Defect formation energy and maximum gap near the Fermi level of point defects in crystals that contain nitrogen

For 15 point defects in crystals that contain nitrogen, the table reports the defect formation energy and maximum gap near the Fermi level, computed at the PBEsol level in ABINIT.

```
crystal,crystal structure,defect,defect formation energy (eV),max. gap near the Fermi level (eV)
Sc5Al3N8,P-6m2,"Al-on-Sc antisite (site 3 of 3), cell of 48 atoms",0.8,1.3
AlN,wurtzite,"N vacancy, cell of 35 atoms",3.1,2.7
Mg2SiSnN4,I-4,"Sn-on-Si antisite, cell of 32 atoms",3.8,2.0
GaInN2,P-4m2,"Ga interstitial, cell of 33 atoms",5.2,0.4
Y2Sc3InN6,Cm,"Y-on-Sc antisite (site 3 of 3), cell of 24 atoms",0.4,0.6
LiH2N,I-4,"Li vacancy (4-fold site), cell of 31 atoms",3.7,3.0
SiGe3Sn2N8,Cm,"N vacancy (site 5 of 6), cell of 27 atoms",2.0,0.3
Al2GaIn2N5,R3m,"In-on-Al antisite (site 1 of 2), cell of 30 atoms",2.7,0.6
SiGeN2O,P2_1,"Li interstitial, cell of 31 atoms",0.4,3.4
Al2Ga3InN6,P3m1,"Li interstitial, cell of 37 atoms",1.5,1.0
Ge3N4,I-43d,"Li interstitial, cell of 29 atoms",2.3,1.8
Si5GeN8,Pm,"N vacancy (site 2 of 8), cell of 27 atoms",5.4,1.5
Zr3Si3N8,R3,"Si vacancy, cell of 27 atoms",6.6,1.0
B2PN,P3m1,"N-on-P antisite, cell of 36 atoms",-1.9,0.6
Si2GeN4,Pm,"N vacancy (site 2 of 8), cell of 27 atoms",3.7,1.2
```

No systematic connection between the defect formation energy and the maximum gap near the Fermi level is apparent in these data. Within the table, the maximum gap near the Fermi level is largest for the Li interstitial in SiGeN2O, at 3.4 eV, and smallest for the N vacancy in SiGe3Sn2N8, at 0.3 eV. The mean maximum gap near the Fermi level is 0.7 eV for the 4 crystals that contain indium and 1.7 eV for the rest of the table.